## Crystals that contain aluminium: minimum optical phonon frequency, mean nearest-neighbour distance, formation energy and shear modulus from calculation

We calculated the minimum optical phonon frequency, mean nearest-neighbour distance, formation energy and shear modulus of 7 crystals that contain aluminium using SevenNet-0 as implemented in SevenNet 0.13.0. The table below collects the values.

| crystal | structure | min. optical phonon at Γ (cm⁻¹) | mean nearest-neighbour distance (Å) | formation energy (eV/atom) | shear modulus (GPa) |
|---|---|---|---|---|---|
| Al5B3N8 | Pm | 139.6 | 1.6961 | -1.10 | 105.62 |
| TiAlCu | half-Heusler | 264.2 | 2.5158 | -0.19 | 31.75 |
| AlGaIn2Sb4 | P3m1 | 29.1 | 2.7560 | -0.13 | 13.20 |
| Zr4AlPb | P-6m2 | 34.5 | 2.9060 | -0.25 | 16.43 |
| La2YAlO6 | R-3 | 90.7 | 2.0716 | -3.35 | 48.76 |
| Al5CoCuIrRu2 | Pm | 83.7 | 2.5280 | -0.71 | 50.86 |
| Al5Co4Ni | P4/m | 133.3 | 2.4673 | -0.65 | 68.68 |

No crystal in the table exceeded the shear modulus of Al5B3N8, which came to 105.62 GPa, and none fell below the 13.20 GPa of AlGaIn2Sb4. The shear modulus and the mean nearest-neighbour distance tended to move in opposite directions in this table. One exception was Zr4AlPb compared with AlGaIn2Sb4. Its shear modulus was higher, at 16.43 GPa versus 13.20 GPa, but its mean nearest-neighbour distance, at 2.9060 Å, was larger than the 2.7560 Å of AlGaIn2Sb4.